# Values of band gaps in crystals of space group R-3

Below are calculated band gaps for 9 crystals of space group R-3. The values come from B3LYP calculations run in VASP. Structure relaxation was done separately, with r2SCAN, before these calculations. The mean atomic mass follows directly from the composition and is not a calculated quantity.

| crystal | mean atomic mass (u) | band gap (eV) |
|---|---|---|
| AgSbO3 | 55.53 | 2.05 |
| TlSbO3 | 74.83 | 3.83 |
| CaHgC2O6 | 36.07 | 4.06 |
| KSbO3 | 41.77 | 4.86 |
| NaSbO3 | 38.55 | 4.91 |
| CaMnC2O6 | 21.50 | 5.26 |
| LiMnF3 | 23.77 | 5.78 |
| CaZnC2O6 | 22.55 | 6.38 |
| CaMgC2O6 | 18.44 | 7.42 |

Of all entries, the band gap is largest for CaMgC2O6, at 7.42 eV, and smallest for AgSbO3, at 2.05 eV. A larger band gap mostly goes with a lower mean atomic mass. Compare TlSbO3 and AgSbO3: band gap 3.83 eV and 2.05 eV, mean atomic mass 74.83 u and 55.53 u. Despite the larger band gap, TlSbO3 has the higher mean atomic mass. Crystals that contain antimony, 4 in total, average 3.91 eV in band gap. The remaining crystals average 5.78 eV.